Calculations with PET-OMat-S in UPET gave the minimum optical phonon frequency and elastic constant C13 of 7 crystals that contain copper shown in the table.

| crystal | structure | min. optical phonon at Γ (cm⁻¹) | C13 (GPa) |
|---|---|---|---|
| NiCu2Ag | I-4m2 | 130.02 | 125.89 |
| Co3NiCu3Ag | P-6m2 | 82.82 | 93.50 |
| ZrHfCu2Si4 | P4mm | 113.32 | 78.38 |
| CoCu2Au3Sn6 | P-3m1 | 34.02 | 61.16 |
| In2NiCu2Pd | P-6m2 | −43.59 | 54.11 |
| Cu2GePbSe4 | I-4 | 25.55 | 42.72 |
| Cu2Br3 | R-3c | 43.50 | 33.93 |

In most cases, the higher the elastic constant C13, the higher the minimum optical phonon frequency. One exception: elastic constant C13 is 54.11 GPa for In2NiCu2Pd and 33.93 GPa for Cu2Br3, while minimum optical phonon frequency is −43.59 cm⁻¹ for In2NiCu2Pd and 43.50 cm⁻¹ for Cu2Br3, so the minimum optical phonon frequency of In2NiCu2Pd is lower despite its higher elastic constant C13. The 3 crystals that contain nickel have a mean elastic constant C13 of 91.17 GPa. For the others, the mean is 54.05 GPa. Elastic constant C13 ranges from 33.93 GPa for Cu2Br3 to 125.89 GPa for NiCu2Ag. In the phonon tables, imaginary frequencies are listed as negative numbers. Any such entry indicates that the structure is not stable in this form.